The following table gathers calculated mean nearest-neighbour distance, formation energy and degree of spin polarisation near the Fermi level for 9 crystals of two elements. The calculations were performed in VASP 6.6.1 at the TM level.

| crystal | mean nearest-neighbour distance (Å) | formation energy (eV/atom) | degree of spin polarisation (%) |
|---|---|---|---|
| FePd3 (Cu3Au type) | 2.71 | -0.092 | 48.89 |
| CoCu (CsCl type) | 2.42 | 0.275 | 61.47 |
| MnCd2 (P4/mmm) | 2.76 | 0.339 | 40.89 |
| FeCo (CsCl type) | 2.44 | -0.112 | 55.48 |
| CoNi (CsCl type) | 2.40 | 0.150 | 77.57 |
| MnZn2 (P4/mmm) | 2.52 | 0.279 | 49.36 |
| AlFe3 (Fm-3m) | 2.46 | -0.175 | 50.34 |
| VAu (P4/nmm) | 2.66 | -0.009 | 17.98 |
| MnSn2 (P4/mmm) | 2.76 | 0.046 | 7.43 |

The mean nearest-neighbour distance and the degree of spin polarisation near the Fermi level broadly move in opposite directions: where the one is larger, the other is usually lower. The tendency does not hold for FePd3 and VAu. Although the mean nearest-neighbour distance of FePd3 is larger (2.71 Å as against 2.66 Å), its degree of spin polarisation near the Fermi level of 48.89 % is higher than the 17.98 % of VAu. The 3 crystals that contain cobalt have a mean degree of spin polarisation near the Fermi level of 64.84 %, the remainder one of 35.81 %.